**Minimum direct gap, electron affinity and ionisation energy of films that contain tellurium**

We start from a table of 6 films that contain tellurium. The columns give the minimum direct gap, electron affinity and ionisation energy, which were obtained from LDA calculations run in PySCF 2.15.1. A relaxation with r2SCAN provided the crystal structures for these calculations.

```
crystal         crystal structure    film  minimum direct gap (eV)  electron affinity (eV)  ionisation energy (eV)
Cd2TeSe(11-20)               P3m1   4.4 Å                     2.17                   3.769                   5.942
InBiTe2(11-20)               R-3m   9.0 Å                     0.43                   4.163                   4.418
PdTeSe(11-20)                P3m1   3.9 Å                     0.85                   4.238                   4.783
Ge2TeSe(010)                   Cm   8.1 Å                     1.02                   4.249                   5.090
CdTe(10-10)              wurtzite  15.8 Å                     1.06                   4.390                   5.448
GeTe(11-20)                   R3m  10.4 Å                     0.80                   4.490                   5.135
```

The largest electron affinity in the table belongs to GeTe(11-20) (4.490 eV). The smallest belongs to Cd2TeSe(11-20) (3.769 eV). There is no obvious tendency linking minimum direct gap and electron affinity among these crystals. The mean electron affinity is 4.085 eV for the 3 crystals that contain selenium and 4.348 eV for those that do not.